### Crystals that contain silver compared by net spin moment per atom outside the frozen 4f shells, formation energy and volume per atom

For 10 crystals that contain silver, the net spin moment per atom outside the frozen 4f shells, formation energy and volume per atom below were calculated with PBE in VASP. The mean atomic mass follows directly from the formula and is not a calculated value.

| crystal | net moment per atom, without frozen 4f (μB) | formation energy (eV/atom) | mean atomic mass (u) | volume per atom (Å³) |
|---|---|---|---|---|
| LaTmMn2Ag4 (Cmcm) | 0.89 | 0.045 | 106.15 | 22.00 |
| Tb3Cr3Ag (Pnma) | 0.56 | 0.354 | 105.81 | 21.82 |
| TmMn9Ag2 (P6_3/mmc) | 0.41 | 0.215 | 73.26 | 14.24 |
| NdCo2Ag7 (I4/mmm) | 0.37 | 0.364 | 101.72 | 20.17 |
| Ho2In12Fe7Ag4 (Cmmm) | 0.10 | 0.141 | 101.20 | 20.67 |
| Ho5NiAg3 (P6_3/mcm) | 0.00 | −0.273 | 134.11 | 24.30 |
| Ho2Co2Ag (P4/mbm) | 0.00 | −0.200 | 111.12 | 18.76 |
| NdInNiAg4 (Pnma) | 0.00 | −0.148 | 107.03 | 19.99 |
| Tb4CoAg (F-43m) | 0.00 | −0.224 | 133.75 | 24.79 |
| Ho3Mn2Ag3S8 (P-4) | 0.00 | −1.281 | 74.05 | 25.05 |

Where the formation energy is higher, the net spin moment per atom outside the frozen 4f shells tends to be larger as well. NdCo2Ag7 breaks this tendency: its formation energy is higher than that of LaTmMn2Ag4 (0.364 eV/atom against 0.045 eV/atom), yet its net spin moment per atom outside the frozen 4f shells is smaller (0.37 μB against 0.89 μB). For the 4 crystals that contain holmium, the mean net spin moment per atom outside the frozen 4f shells is 0.03 μB. For the rest it is 0.37 μB.